Using the unnamed code with r2SCAN0, the minimum direct gaps were calculated for 10 crystals that contain gallium. The table below shows what came out. The crystal structures used here were relaxed beforehand with a different method, r2SCAN. Unlike the other columns, the mean atomic mass needs no calculation of this kind. We can work it out from the formula alone.

```
crystal    structure  minimum direct gap (eV)  mean atomic mass (u)
Ga5SbAsP3        R3m                      1.4                  63.8
GaInAs2         P3m1                      1.4                  83.6
AlGa3Sb4        P3m1                      1.6                  90.4
Ga5AsP3N        Imm2                      2.1                  53.0
Ga3AlAs4        P3m1                      2.4                  67.0
AlGa3P4         P3m1                      3.3                  45.0
GaInCdO4         R3m                      3.3                  51.6
Sc4AlGaN6       C2/m                      3.7                  30.0
Ba3Ga2O6      I4/mmm                      3.9                  58.9
AlGa2InO6         Cm                      5.0                  37.7
```

If we pick out the 3 crystals that contain oxygen, their mean minimum direct gap comes to 4.1 eV. The others have a mean minimum direct gap of 2.3 eV. As a rule, crystals with a larger minimum direct gap have a lower mean atomic mass, though the rule does not hold in every case. Ba3Ga2O6 does not follow this pattern. Its minimum direct gap of 3.9 eV is larger than the 3.3 eV of AlGa3P4, yet its mean atomic mass, 58.9 u, is higher than that of AlGa3P4 (45.0 u).